Unnamed-code calculations at the PBEsol level gave the change in volume per atom and distance to the site's neighbours of the 14 point defects in crystals that contain tin listed here.

| crystal | crystal structure | defect | change in volume (%) | mean distance to neighbours (Å) |
|---|---|---|---|---|
| Cu2ZnSnS4 | I-42m | Ru-doped, cell of 32 atoms | -2.376 | 2.2398 |
| Sn | diamond | Cu-doped, cell of 32 atoms | -2.346 | 2.4950 |
| SnPb5Se2S4 | Cm | Cu-doped, cell of 36 atoms | -1.753 | 2.7445 |
| Cu2ZnSnSe4 | I-4 | 20% Ir | -1.616 | 2.3785 |
| HfSn2 | P6_222 | 11.1% Ti | -0.805 | 3.0473 |
| Si2Ge2SnC | P3m1 | P-doped, −2% biaxial strain in the (0001) plane, cell of 24 atoms | -0.416 | 2.2923 |
| Ge9Sn | R3m | Ga-doped, cell of 30 atoms | -0.197 | 2.4524 |
| Ca3SnO | Pm-3m | 12.5% Bi | 0.247 | 3.4180 |
| Si2Ge3Sn | Cm | Al-doped, cell of 36 atoms | 0.301 | 2.4973 |
| SnSe | rock salt | Pb-doped, cell of 32 atoms | 0.497 | 3.0112 |
| IrSnSe | P2_1/c | Bi-doped, cell of 36 atoms | 0.727 | 2.7277 |
| SiSn | R3m | 25% Ga | 1.286 | 2.5297 |
| SnO2 | rutile | 6.25% Na | 1.570 | 2.2212 |
| ZnSnAs2 | I-42d | In-doped, cell of 32 atoms | 2.412 | 2.6318 |

Across these entries, change in volume per atom and distance to the site's neighbours vary without a clear connection. In-doped ZnSnAs2 has the largest change in volume per atom in the table (2.412 %), and Ru-doped Cu2ZnSnS4 has the smallest (-2.376 %).